The minimum direct gap and volume per atom of 10 crystals that contain arsenic were calculated with r2SCAN+D3(BJ) by means of the unnamed code. The values are reported in the table below. It should be borne in mind that the mean atomic mass is determined by the chemical formula alone and was not calculated.

| crystal | mean atomic mass (u) | minimum direct gap (eV) | volume per atom (Å³) |
|---|---|---|---|
| BiAsTe3 (C2/m) | 133.3 | 0.349 | 32.009 |
| Al2AsP (P-4m2) | 40.0 | 1.797 | 21.400 |
| GaB3AsN3 (Pmm2) | 27.4 | 1.155 | 12.231 |
| AlGa2SbAs2 (P3m1) | 73.0 | 0.153 | 24.584 |
| Al2GaAsP2 (Imm2) | 43.4 | 1.977 | 20.954 |
| AgHgAsS3 (Cc) | 79.9 | 1.514 | 21.944 |
| B2AsN (Amm2) | 27.6 | 0.895 | 13.600 |
| SnAs2H22C16Br6F2 (P-1) | 20.4 | 2.337 | 13.606 |
| As2Se3 (P2_1/c) | 77.4 | 1.837 | 26.172 |
| Ge2As2O (Cmc2_1) | 62.2 | 1.184 | 20.861 |

At one end of the range lies BiAsTe3, with a volume per atom of 32.009 Å³, and at the other end lies GaB3AsN3, with a volume per atom of 12.231 Å³. A tendency is seen for the mean atomic mass to increase with the volume per atom: crystals with a larger volume per atom mostly show a higher mean atomic mass. Comparison of Al2AsP with Ge2As2O shows a departure from this pattern. The volume per atom of Al2AsP is larger (21.400 Å³ compared with 20.861 Å³), whereas its mean atomic mass is lower (40.0 u compared with 62.2 u).